Calculated here with PBE0 in VASP 6.6.1: minimum direct gaps of 14 crystals that contain aluminium, one row per crystal. For the structures, a prior r2SCAN relaxation was used. The mean atomic mass is not a calculated result but follows directly from the formula.

| crystal | structure | mean atomic mass (u) | minimum direct gap (eV) |
|---|---|---|---|
| AlAgS2 | P6_3/mmc | 49.74 | 3.6 |
| AlGaIn4Sb6 | Cm | 107.21 | 1.1 |
| AlGa2InP4 | P3m1 | 50.64 | 2.6 |
| Al2SnPbO6 | I-42m | 47.59 | 3.4 |
| AlInCd2O5 | P6_3/mmc | 49.62 | 2.4 |
| AlGa2InAs4 | P3m1 | 72.62 | 1.7 |
| La2Al3BiO9 | P-3m1 | 47.45 | 5.2 |
| AlCuS2 | P6_3/mmc | 38.66 | 3.5 |
| YSc2AlN4 | Cmmm | 32.73 | 2.0 |
| NbAlO4 | Pbcn | 30.65 | 5.1 |
| AlIn3N4 | R-3m | 53.43 | 2.6 |
| SrTiAl2O6 | R32 | 28.54 | 4.0 |
| AlGaSbAs | Cm | 73.35 | 1.3 |
| Al3GaP4 | Cm | 34.32 | 3.3 |

Sorting by mean atomic mass roughly reverses the order by minimum direct gap, with a higher mean atomic mass usually meaning a smaller minimum direct gap. An exception is AlAgS2 against YSc2AlN4. Its mean atomic mass is higher (49.74 u against 32.73 u), yet its minimum direct gap is larger (3.6 eV against 2.0 eV). Although Al2SnPbO6 and La2Al3BiO9 hardly differ in mean atomic mass (47.59 u versus 47.45 u), their minimum direct gap values, 3.4 eV and 5.2 eV, are clearly different. Range of minimum direct gap: from 1.1 eV for AlGaIn4Sb6 up to 5.2 eV for La2Al3BiO9.